The effective electron mass, minimum direct gap and formation energy of crystals that contain tin

The table below lists the effective electron mass, minimum direct gap and formation energy of 16 crystals that contain tin, calculated with r2SCAN in the unnamed code.

\begin{tabular}{lrrrr}
\hline
crystal & structure & electron mass (mₑ) & minimum direct gap (eV) & formation energy (eV/atom) \\
\hline
Si3SnO8 & P1 & 0.9 & 4.5 & -2.565 \\
Si2SnO6 & C2 & 0.6 & 4.3 & -2.491 \\
SnCO4 & C2/m & 0.5 & 2.1 & -1.126 \\
SnSiO4 & P6\_3mc & 0.5 & 3.8 & -2.142 \\
SnSiO4 & P-3m1 & 0.5 & 2.5 & -1.992 \\
Ba2ZrSnO6 & Fm-3m & 0.5 & 4.8 & -3.057 \\
SiSnN2O & Cc & 0.4 & 2.9 & -1.048 \\
ZrSnO3 & P4mm & 0.3 & 2.4 & -2.591 \\
HfGe2SnO8 & I-4 & 0.3 & 3.2 & -2.277 \\
Si4SnC5 & I-4m2 & 0.3 & 1.6 & -0.065 \\
Mg3ZnSn2O8 & R-3m & 0.3 & 1.9 & -2.260 \\
GeSnTeSe & R3m & 0.2 & 0.6 & -0.215 \\
Ba2CaSn3O9 & P-3m1 & 0.2 & 2.1 & -2.413 \\
CdSnO3 & R32 & 0.2 & 1.3 & -1.599 \\
GeSn2N4 & P2\_1/m & 0.1 & 1.0 & 0.124 \\
Sn3N4 & I-43d & 0.1 & 0.5 & 0.227 \\
\hline
\end{tabular}

Crystals with a larger minimum direct gap tend to have a lower formation energy, although the relation is not strict. The tendency does not hold for SiSnN2O and Mg3ZnSn2O8. The minimum direct gap is 2.9 eV for SiSnN2O and 1.9 eV for Mg3ZnSn2O8, but the formation energy of SiSnN2O, −1.048 eV/atom, is higher than the −2.260 eV/atom of Mg3ZnSn2O8. Among these crystals, the formation energy is highest for Sn3N4 (0.227 eV/atom) and lowest for Ba2ZrSnO6 (−3.057 eV/atom).